Values of substitution energy and density of states near the Fermi level for nitrogen-doped crystals

Below are 10 nitrogen-doped crystals with their substitution energy and density of states near the Fermi level. All values were calculated with PBE using Quantum ESPRESSO.

```
crystal      crystal structure                     defect  substitution energy (eV)  DOS within 0.4 eV of the Fermi level (states/eV per atom)
Ti4C3                     R-3m  N-doped, cell of 28 atoms                    −1.278                                                       0.60
W2C                      P-31m  N-doped, cell of 27 atoms                    −0.040                                                       0.58
Nb2AlC                    R-3m  N-doped, cell of 28 atoms                    −0.625                                                       0.58
Nb2C                 CdI2 type  N-doped, cell of 27 atoms                    −1.086                                                       0.47
WSiC2                   P6_3mc  N-doped, cell of 32 atoms                    −1.321                                                       0.42
Hf3Nb3Al2C4              P-3m1  N-doped, cell of 36 atoms                    −0.573                                                       0.32
Ge3C                      P3m1  N-doped, cell of 36 atoms                    −0.252                                                       0.22
YTaC2                     R-3m  N-doped, cell of 28 atoms                    −2.102                                                       0.17
LiC6                    P6/mmm  N-doped, cell of 28 atoms                     1.454                                                       0.16
Si4GeC3                  P-43m  N-doped, cell of 32 atoms                    −4.396                                                       0.05
```

Among these, N-doped Ti4C3 has the highest density of states near the Fermi level (0.60 states/eV per atom) and N-doped Si4GeC3 has the lowest density of states near the Fermi level (0.05 states/eV per atom). In this table, the density of states near the Fermi level and the substitution energy don't seem to be related in any clear way.

The defect energies are for neutral defects, with atoms taken from or given to the pure elements.